**Calculated band gap, density and mean nearest-neighbour distance for crystals of space group I-42d**

For 17 crystals of space group I-42d, the table reports the band gap, density and mean nearest-neighbour distance. These are calculated values: CP2K was used with PBE+D3 throughout. The mean atomic mass in the table is not a result of the calculations. It follows directly from the chemical formula.

```
crystal  band gap (eV)  density (g/cm³)  mean nearest-neighbour distance (Å)  mean atomic mass (u)
MgSiP2           1.430            2.280                                 2.32                  28.6
ZnCl2            3.913            3.010                                 2.30                  45.4
MgSiN2           3.653            3.109                                 1.85                  20.1
SnO2             2.381            3.804                                 1.97                  50.2
GaCuS2           0.744            4.377                                 2.30                  49.3
LiInSe2          1.611            4.496                                 2.53                  69.9
AgGaS2           0.991            4.679                                 2.36                  60.4
CuInS2           0.000            4.726                                 2.35                  60.6
MgCdTe2          1.320            4.742                                 2.81                  98.0
SnSe2            1.110            4.891                                 2.58                  92.2
CdSiAs2          0.545            5.011                                 2.44                  72.6
SnTe2            0.197            5.462                                 2.80                 124.6
ZnBi2S4          1.181            5.567                                 2.49                  87.4
InCuSe2          0.000            5.657                                 2.47                  84.1
GaCuTe2          0.271            5.798                                 2.61                  97.1
InCuTe2          0.000            5.908                                 2.65                 108.4
CdBi2S4          0.938            5.923                                 2.64                  94.1
```

- If the table is split into the 5 crystals that contain copper and the rest, the mean band gap is 0.203 eV for the first group and 1.606 eV for the second.
- Crystals with a higher density mostly have a smaller band gap, though not in every case.
- Compare CdBi2S4 with CuInS2. Although CdBi2S4 has the higher density (5.923 g/cm³, against 4.726 g/cm³ for CuInS2), its band gap of 0.938 eV is larger than the 0.000 eV of CuInS2.